Calculated values of lattice parameter a and density across crystals of space group Pm-3

Using r2SCAN as implemented in GPAW, we computed the lattice parameter a and density of 11 crystals of space group Pm-3. The table below summarizes these values. The mean atomic mass listed here is fixed by the formula and is therefore not an outcome of the calculations.

| crystal | mean atomic mass (u) | a (Å) | density (g/cm³) |
|---|---|---|---|
| Ta6SiGe | 148.3 | 5.128 | 14.6 |
| Nb6GaPt | 102.8 | 5.169 | 9.9 |
| Nb6InPb | 109.9 | 5.328 | 9.7 |
| Nb6GaPb | 104.3 | 5.259 | 9.5 |
| Nb6InSn | 98.9 | 5.304 | 8.8 |
| Nb6GaSn | 93.2 | 5.234 | 8.6 |
| Nb6CoCu | 85.0 | 5.077 | 8.6 |
| Nb6GaGe | 87.5 | 5.152 | 8.5 |
| Nb6AlSn | 87.9 | 5.243 | 8.1 |
| Nb6AlGa | 81.8 | 5.171 | 7.9 |
| V6SiAs | 51.1 | 4.714 | 6.5 |

As a rule, though not without exceptions, a higher density goes along with a higher mean atomic mass in this set. Compare Nb6CoCu with Nb6AlSn. The density is higher for Nb6CoCu (8.6 g/cm³ against 8.1 g/cm³), but the mean atomic mass of Nb6CoCu is lower (85.0 u against 87.9 u). That Nb6AlSn is less dense than Nb6CoCu despite its heavier atoms is explained by the room they occupy, 18.019 Å³ per atom against 16.360 Å³.